A table of density and volume per atom for crystals that contain copper

For 12 crystals that contain copper, we calculated the density and volume per atom using r2SCAN as implemented in VASP, and the results are collected here. We list the mean atomic mass for reference. It follows from the formula.

```
crystal       structure  density (g/cm³)  mean atomic mass (u)  volume per atom (Å³)
Al2Cu         CdI2 type              4.6                  39.2                 14.26
ZnCuO2           P4/nmm              7.0                  40.2                  9.58
HfAl2Cu2SnO8       Imm2              6.5                  43.3                 11.03
LiCu3            I4/mmm              7.1                  49.4                 11.61
Ti2AlNiCu12        Fmm2              8.1                  59.0                 12.14
ScCu3Se3            R-3              6.1                  67.5                 18.52
Cu3Se2          P-42_1m              6.7                  69.7                 17.35
BeCu2SnSe4         Aem2              5.4                  71.3                 21.79
ZnCu2Pd         Heusler              9.6                  74.7                 12.90
CaCu2Sn2           C2/m              6.3                  80.9                 21.18
Cu2HgSnSe3S          Cm              6.2                  89.4                 23.82
ZnCu2PbSe4        I-42m              6.2                  89.4                 23.93
```

Crystals with a larger volume per atom tend to have a higher mean atomic mass as well. Al2Cu and LiCu3 go against this trend: Al2Cu has the larger volume per atom of the two (14.26 Å³ against 11.61 Å³), yet its mean atomic mass is lower (39.2 u against 49.4 u). The volume per atom ranges from 9.58 Å³ for ZnCuO2 to 23.93 Å³ for ZnCu2PbSe4. The mean volume per atom comes to 21.08 Å³ across the 5 crystals that contain selenium, and to 13.24 Å³ across the others.